Surface energy and work function across films that contain titanium, computed values

This report covers 16 films that contain titanium. Their surface energy and work function were obtained from PBE calculations carried out with GPAW.

| crystal | crystal structure | film | surface energy (J/m²) | work function (eV) |
|---|---|---|---|---|
| TiIrO4(100) | I-4m2 | 3.9 Å | 0.5 | 6.17 |
| Ti2BrN(11-20) | P-6m2 | 4.6 Å | 0.5 | 3.40 |
| Ti4CS(100) | I-4m2 | 6.7 Å | 1.1 | 3.50 |
| TiAgPd2(100) | Pmmn | 4.6 Å | 1.2 | 4.76 |
| TiH2(101) | I4/mmm | 5.1 Å | 1.3 | 4.15 |
| TiS(11-20) | WC type | 4.9 Å | 1.5 | 3.88 |
| TiSi2(010) | Immm | 5.1 Å | 1.8 | 4.27 |
| HfTiSi2(100) | Pmn2_1 | 7.4 Å | 1.9 | 3.76 |
| TiVSi4(010) | P2/c | 16.9 Å | 1.9 | 3.83 |
| TiNbAl4(010) | Amm2 | 7.8 Å | 1.9 | 4.25 |
| TiCu(100) | P4/nmm | 4.7 Å | 2.0 | 3.67 |
| Ti2AlC(10-10) | P6_3/mmc | 8.0 Å | 2.5 | 3.84 |
| TiW2(010) | Cmmm | 13.5 Å | 2.7 | 4.55 |
| ZrTi2N3(001) | Immm | 18.6 Å | 2.7 | 3.34 |
| TiTa2W3(100) | P2/m | 5.6 Å | 3.1 | 3.84 |
| HfTiC2(11-20) | R-3m | 8.0 Å | 3.5 | 3.83 |

In this table the surface energy and the work function show no clear relation to each other.